Maximum gap near the Fermi level and distance to the site's neighbours of lead-doped crystals that contain selenium

This entry holds the maximum gap near the Fermi level and distance to the site's neighbours of 7 lead-doped crystals that contain selenium, as calculated with PBEsol in the unnamed code.

| crystal | crystal structure | defect | max. gap near the Fermi level (eV) | mean distance to neighbours (Å) |
|---|---|---|---|---|
| CdAg2SnSeS3 | Cm | Pb-doped, cell of 32 atoms | 0.25 | 2.8361 |
| ZnIn2Se4 | I-4 | Pb-doped, −1% biaxial strain in the (001) plane, cell of 35 atoms | 0.61 | 2.7937 |
| GaInSe2 | – | Pb-doped, sheet, cell of 32 atoms | 0.69 | 2.8486 |
| ScSbTe2Se | – | Pb-doped, sheet, cell of 35 atoms | 0.89 | 2.9628 |
| GeSe | – | Pb-doped, sheet, cell of 32 atoms | 0.93 | 2.8536 |
| SrYCuSe3 | Cmcm | Pb-doped, cell of 36 atoms | 0.94 | 2.8444 |
| Na2H6SeSO10 | P1 | Pb-doped, cell of 40 atoms | 2.06 | 2.5949 |

Pb-doped Na2H6SeSO10 has the largest maximum gap near the Fermi level here, at 2.06 eV, and Pb-doped CdAg2SnSeS3 the smallest, at 0.25 eV. Knowing the maximum gap near the Fermi level of a crystal here says little about its distance to the site's neighbours.